Below are the work function, mean nearest-neighbour distance and surface energy of 11 films with (001) faces. All values come from LDA calculations run in VASP.

| crystal | crystal structure | film | work function (eV) | mean nearest-neighbour distance (Å) | surface energy (J/m²) |
|---|---|---|---|---|---|
| W(001) | bcc | 14.1 Å | 4.405 | 2.67 | 4.374 |
| Ru(001) | fcc | 3.7 Å | 5.108 | 2.48 | 3.535 |
| TiSi(001) | Pnma | 4.9 Å | 4.566 | 2.44 | 2.771 |
| Pt(001) | fcc | 15.6 Å | 6.044 | 2.74 | 2.444 |
| WMo2Si6(001) | C222 | 19.6 Å | 4.449 | 2.51 | 2.271 |
| NiSi(001) | Pnma | 5.5 Å | 4.500 | 2.21 | 2.154 |
| Cu(001) | fcc | 10.7 Å | 4.845 | 2.47 | 1.959 |
| NbC(001) | rock salt | 17.7 Å | 3.987 | 2.18 | 1.802 |
| Al(001) | fcc | 10.1 Å | 4.451 | 2.82 | 1.123 |
| PdSe2(001) | Pa-3 | 6.1 Å | 5.212 | 2.46 | 0.427 |
| SeS(001) | P4/mmm | 11.0 Å | 5.402 | 2.52 | 0.266 |

No consistent trend links the work function to the mean nearest-neighbour distance across these crystals. With work function values of 4.500 eV and 4.451 eV, NiSi(001) and Al(001) are close in work function. Their mean nearest-neighbour distance values, 2.21 Å and 2.82 Å, are not.